**Mean nearest-neighbour distance and surface energy in films with (111) faces, computed values**

Below are 6 films with (111) faces. We calculated their mean nearest-neighbour distance and surface energy with EAM, using LAMMPS.

```
crystal,crystal structure,film,mean nearest-neighbour distance (Å),surface energy (J/m²)
Ta(111),bcc,10.5 Å,2.7357,2.528
Nb(111),bcc,7.6 Å,2.6542,2.466
Cu(111),fcc,16.5 Å,2.5446,1.181
Fe(111),bcc,4.1 Å,2.4406,2.010
Pd(111),fcc,11.4 Å,2.7031,1.215
Ru(111),fcc,11.0 Å,2.7067,2.675
```

- As a rule, a higher surface energy comes with a larger mean nearest-neighbour distance. There may be exceptions.
- Compare Nb(111) (surface energy 2.466 J/m², mean nearest-neighbour distance 2.6542 Å) with Pd(111) (surface energy 1.215 J/m², mean nearest-neighbour distance 2.7031 Å). Nb(111) has the higher surface energy, yet the smaller mean nearest-neighbour distance.
- The mean nearest-neighbour distance is largest for Ta(111) (2.7357 Å) and smallest for Fe(111) (2.4406 Å).